## Maximum gap near the Fermi level and maximum atomic spin moment across point defects in crystals that contain sulfur

This brief covers 10 point defects in crystals that contain sulfur. For each, it gives maximum gap near the Fermi level and maximum atomic spin moment. The values come from PBE calculations run in GPAW.

```
crystal     crystal structure                                              defect  max. gap near the Fermi level (eV)  max. spin moment of an atom (μB)
In2CdS4                spinel                           P-doped, cell of 28 atoms                               0.543                             0.193
SiGeS4                    I-4                          Ga-doped, cell of 30 atoms                               2.256                             0.082
Ga4In2SeS5                  –                   Cd-doped, sheet, cell of 36 atoms                               1.164                             0.089
NiH2SO5                  C2/c                  S-on-Ni antisite, cell of 36 atoms                               1.068                             1.659
MgCd2S3                 I-4m2                          Sb-doped, cell of 30 atoms                               0.997                             0.203
CdS                  wurtzite  5.56% As, −0.8% biaxial strain in the (0001) plane                               0.668                             0.183
SnS2                        –                   As-doped, sheet, cell of 36 atoms                               1.062                             0.170
FeS2                     Pa-3                          Mn-doped, cell of 24 atoms                               0.257                             1.104
ZnS                  wurtzite                          In-doped, cell of 36 atoms                               1.637                             0.171
S                      P3_121                          Br-doped, cell of 27 atoms                               1.184                             0.124
```

The maximum gap near the Fermi level and the maximum atomic spin moment tend to move in opposite directions. Crystals with a larger maximum gap near the Fermi level mostly have a smaller maximum atomic spin moment. The trend fails for the S-on-Ni antisite in NiH2SO5 and P-doped In2CdS4. By maximum gap near the Fermi level, the S-on-Ni antisite in NiH2SO5 is ahead: 1.068 eV against 0.543 eV. By maximum atomic spin moment, the result is larger for the S-on-Ni antisite in NiH2SO5: 1.659 μB against 0.193 μB.

Another departure involves In-doped ZnS and Cd-doped Ga4In2SeS5. With 1.637 eV, In-doped ZnS exceeds the 1.164 eV of Cd-doped Ga4In2SeS5 in maximum gap near the Fermi level. The maximum atomic spin moment of In-doped ZnS still does not follow. At 0.171 μB, it is larger than the 0.089 μB of Cd-doped Ga4In2SeS5. The 3 crystals that contain cadmium have a mean maximum gap near the Fermi level of 0.736 eV. The others average 1.233 eV. The S-on-Ni antisite in NiH2SO5 and As-doped SnS2 match closely in maximum gap near the Fermi level (1.068 eV, 1.062 eV). They part clearly in maximum atomic spin moment (1.659 μB, 0.170 μB). For maximum gap near the Fermi level, Ga-doped SiGeS4 leads with 2.256 eV. Mn-doped FeS2 comes last with 0.257 eV.